# Density of states near the Fermi level and distance to the site's neighbours of point defects in crystals that contain germanium, calculated values

Using VASP at the PBEsol level, I obtained the density of states near the Fermi level and distance to the site's neighbours of 10 point defects in crystals that contain germanium, as listed below.

| crystal | crystal structure | defect | DOS within 0.4 eV of the Fermi level (states/eV per atom) | mean distance to neighbours (Å) |
|---|---|---|---|---|
| Si4GeC3 | P-43m | H-doped, cell of 32 atoms | 0.07 | 2.231 |
| Rb2Zn3GeAs4 | C222 | 12.5% S | 0.17 | 2.515 |
| MoSiGe | I4mm | Re-doped, cell of 27 atoms | 0.19 | 2.655 |
| PdPtGe | Amm2 | Pb-doped, cell of 27 atoms | 0.22 | 2.705 |
| PdPtSiGe | Pm | 25% Ga | 0.25 | 2.658 |
| W2Si3Ge | P2/m | Zn-doped, cell of 24 atoms | 0.25 | 2.647 |
| TiTa2Si3Ge3 | C2 | 25% Hf | 0.29 | 2.752 |
| Ta2NbGe6 | C222 | 16.7% Si | 0.33 | 2.750 |
| W2Mo2Si5Ge3 | Amm2 | 25% Sn | 0.36 | 2.774 |
| ZrTiSiGe | Pm | 25% Al | 0.42 | 2.708 |

Crystals with a higher density of states near the Fermi level mostly have a larger distance to the site's neighbours as well. One counterexample is ZrTiSiGe with 25% Al compared with TiTa2Si3Ge3 with 25% Hf. Its density of states near the Fermi level is higher (0.42 states/eV per atom versus 0.29 states/eV per atom), while its distance to the site's neighbours is smaller (2.708 Å versus 2.752 Å).